# Calculation results for crystals of four elements, density, bulk modulus, Young's modulus and volume per atom

The table covers 10 crystals of four elements. Its columns give the density, bulk modulus, Young's modulus and volume per atom. Every value comes from a calculation with PET-OMat-S in UPET.

| crystal | structure | density (g/cm³) | bulk modulus (GPa) | Young's modulus (GPa) | volume per atom (Å³) |
|---|---|---|---|---|---|
| Ta4Cr3WN8 | P-6m2 | 12.2 | 274 | 410 | 9.990 |
| ScAlInN3 | C2/m | 5.8 | 199 | 294 | 11.011 |
| Ta7NbC2N2 | Pm | 14.2 | 243 | 274 | 13.783 |
| Fe2CoPt2Ir3 | Pmm2 | 17.2 | 87 | 254 | 13.697 |
| AlB3AsN3 | Cm | 3.4 | 144 | 193 | 10.648 |
| Pd3W3SiGe2 | P-6 | 12.7 | 192 | 192 | 15.201 |
| TiAl2CoNi2 | Amm2 | 6.1 | 157 | 190 | 12.636 |
| Fe4NiCu2Pt | Amm2 | 10.2 | 164 | 174 | 12.273 |
| Mg3Hg3SeS5 | Cm | 4.9 | 50 | 46 | 25.564 |
| MgHg3Te2Se2 | P3m1 | 6.5 | 37 | 35 | 33.079 |

In most pairs of crystals, the one with the larger volume per atom has the lower Young's modulus. Ta7NbC2N2 and Fe4NiCu2Pt break the tendency. With 13.783 Å³, the volume per atom of Ta7NbC2N2 is larger than the 12.273 Å³ of Fe4NiCu2Pt. Its Young's modulus, 274 GPa, is higher than the 174 GPa of Fe4NiCu2Pt.